For this table we took 15 crystals that contain gallium and ran TASK calculations in GPAW 26.7.0 to get their minimum direct gaps. We did not relax the structures in these runs. That had been done beforehand with r2SCAN. Mean atomic mass was taken straight from the formula rather than from the calculations.

```json
[
  {"crystal": "Ga3In2As5", "structure": "Imm2", "minimum direct gap (eV)": 1.0, "mean atomic mass (u)": 81.34},
  {"crystal": "Al3Ga5As8", "structure": "Cm", "minimum direct gap (eV)": 1.9, "mean atomic mass (u)": 64.31},
  {"crystal": "YGaN2", "structure": "C2/m", "minimum direct gap (eV)": 2.8, "mean atomic mass (u)": 46.66},
  {"crystal": "Ga2SbAs", "structure": "Pmn2_1", "minimum direct gap (eV)": 0.8, "mean atomic mass (u)": 84.03},
  {"crystal": "GaSb", "structure": "zinc blende", "minimum direct gap (eV)": 0.8, "mean atomic mass (u)": 95.74},
  {"crystal": "Ga3AsP2", "structure": "Imm2", "minimum direct gap (eV)": 2.6, "mean atomic mass (u)": 57.67},
  {"crystal": "Ga4SbP3", "structure": "P-43m", "minimum direct gap (eV)": 1.3, "mean atomic mass (u)": 61.70},
  {"crystal": "Ga2Te5", "structure": "I4/m", "minimum direct gap (eV)": 1.8, "mean atomic mass (u)": 111.06},
  {"crystal": "GaAsS4", "structure": "I-4", "minimum direct gap (eV)": 2.9, "mean atomic mass (u)": 45.48},
  {"crystal": "Ga2S3", "structure": "I4_1md", "minimum direct gap (eV)": 4.0, "mean atomic mass (u)": 47.13},
  {"crystal": "YGaIn2N4", "structure": "Pm", "minimum direct gap (eV)": 1.6, "mean atomic mass (u)": 55.54},
  {"crystal": "GaAgHg2Se3S", "structure": "Cm", "minimum direct gap (eV)": 0.8, "mean atomic mass (u)": 105.97},
  {"crystal": "GaN", "structure": "zinc blende", "minimum direct gap (eV)": 2.9, "mean atomic mass (u)": 41.87},
  {"crystal": "Ga2AsP", "structure": "Cm", "minimum direct gap (eV)": 2.2, "mean atomic mass (u)": 61.34},
  {"crystal": "Al4GaP4N", "structure": "Imm2", "minimum direct gap (eV)": 1.4, "mean atomic mass (u)": 31.56}
]
```

We saw minimum direct gap run against mean atomic mass in the main, so that a higher mean atomic mass usually went with a smaller minimum direct gap. Take Ga3AsP2 and Al4GaP4N. Ga3AsP2 had a higher mean atomic mass (57.67 u vs. 31.56 u) but a larger minimum direct gap (2.6 eV vs. 1.4 eV), which went against the trend. The 3 crystals that contain antimony had a mean minimum direct gap of 1.0 eV, compared with 2.2 eV for the others.